## Crystals that contain selenium: minimum direct gap, shear modulus and volume per atom

We ran PBE+D3(BJ) in the unnamed plane-wave code on 13 crystals that contain selenium. What came out is the minimum direct gap, shear modulus and volume per atom you see in the table.

| crystal | minimum direct gap (eV) | shear modulus (GPa) | volume per atom (Å³) |
|---|---|---|---|
| Mo2TeSe3 (P-3m1) | 0.87 | 40.5 | 20.779 |
| Hf2SeS3 (P3m1) | 1.34 | 27.6 | 22.298 |
| GaInSe2 (C2/m) | 0.85 | 18.9 | 24.523 |
| Al3Ga5Se8 (P3m1) | 1.25 | 19.0 | 24.474 |
| In2SeS (P-6m2) | 0.50 | 14.9 | 27.924 |
| PtSnSe2S2 (P2/m) | 0.61 | 27.5 | 21.617 |
| HfSe2 (P2_1/c) | 0.84 | 38.2 | 22.335 |
| Hf4SeS7 (P3m1) | 0.89 | 27.7 | 22.038 |
| Sn3Se2S4 (P-3m1) | 0.92 | 21.8 | 23.547 |
| Sn2Se3S (P3m1) | 0.93 | 20.4 | 24.803 |
| Ga3InSe2S2 (P3m1) | 0.94 | 18.6 | 24.213 |
| W2Se3S (P-3m1) | 0.96 | 45.8 | 19.213 |
| Al4Se3S (P3m1) | 2.23 | 18.8 | 23.775 |

For the volume per atom, the two ends are In2SeS at 27.924 Å³ and W2Se3S at 19.213 Å³. Put the volume per atom next to the shear modulus. Mostly, when one goes up, the other goes down. The trend isn't perfect. Compare HfSe2 with PtSnSe2S2. Volume per atom: 22.335 Å³ and 21.617 Å³. Shear modulus: 38.2 GPa and 27.5 GPa. So HfSe2 has the larger volume per atom, but its shear modulus is higher. One more case is Sn2Se3S against Ga3InSe2S2. The volume per atom goes 24.803 Å³ for Sn2Se3S and 24.213 Å³ for Ga3InSe2S2. The shear modulus goes 20.4 GPa for Sn2Se3S and 18.6 GPa for Ga3InSe2S2. So Sn2Se3S has the larger volume per atom, but its shear modulus is higher. Mean volume per atom: 25.553 Å³ for the 3 crystals that contain indium, 22.488 Å³ for the others.